This table reports the band gaps of 19 crystals of space group Fm-3m, calculated with PBEsol using FLEUR MaX-R8.1. All crystal structures were relaxed beforehand with r2SCAN. Unlike the other columns, the mean atomic mass comes from the formula alone, not from the calculations.

| crystal | band gap (eV) | mean atomic mass (u) |
|---|---|---|
| Au3W | 0.0 | 194 |
| AuW3 | 0.0 | 187 |
| WMo3 | 0.0 | 118 |
| Cs2TeBr6 | 2.0 | 97 |
| AlRu7 | 0.0 | 92 |
| K3Bi | 0.2 | 82 |
| MgPb2TeO6 | 2.6 | 66 |
| Rb2PbCl6 | 1.2 | 66 |
| Ba2YTaO6 | 3.4 | 64 |
| BaGe2PbO6 | 0.0 | 59 |
| Cs2NiF6 | 1.7 | 49 |
| Rb2TiCl6 | 2.1 | 48 |
| La2AlFeO6 | 0.3 | 46 |
| Ba2TiSiO6 | 2.3 | 45 |
| Mg2ZrPbO6 | 0.7 | 44 |
| Li2NbBiO6 | 1.0 | 41 |
| Rb2NaAlF6 | 7.1 | 33 |
| Na2LiScCl6 | 3.7 | 31 |
| CaSiF6 | 7.5 | 23 |

Moving to entries with a higher mean atomic mass, one usually finds that the band gap is smaller. This does not hold for MgPb2TeO6 compared with Mg2ZrPbO6. With a higher mean atomic mass, 66 u versus 44 u, MgPb2TeO6 nonetheless has a larger band gap, 2.6 eV versus 0.7 eV.

Ba2YTaO6 and Li2NbBiO6 provide a further exception: with 64 u, the mean atomic mass of Ba2YTaO6 is higher than the 41 u of Li2NbBiO6, while the band gap of Ba2YTaO6, at 3.4 eV, is larger than that of Li2NbBiO6 (1.0 eV). Averaged over the 3 entries that contain fluorine, the band gap is 5.4 eV, whereas the remaining crystals average 1.2 eV.

With PBEsol, calculated band gaps are usually smaller than the measured values. It should be kept in mind that such calculations do not tell whether every one of these crystals can be made. Several exist only on paper.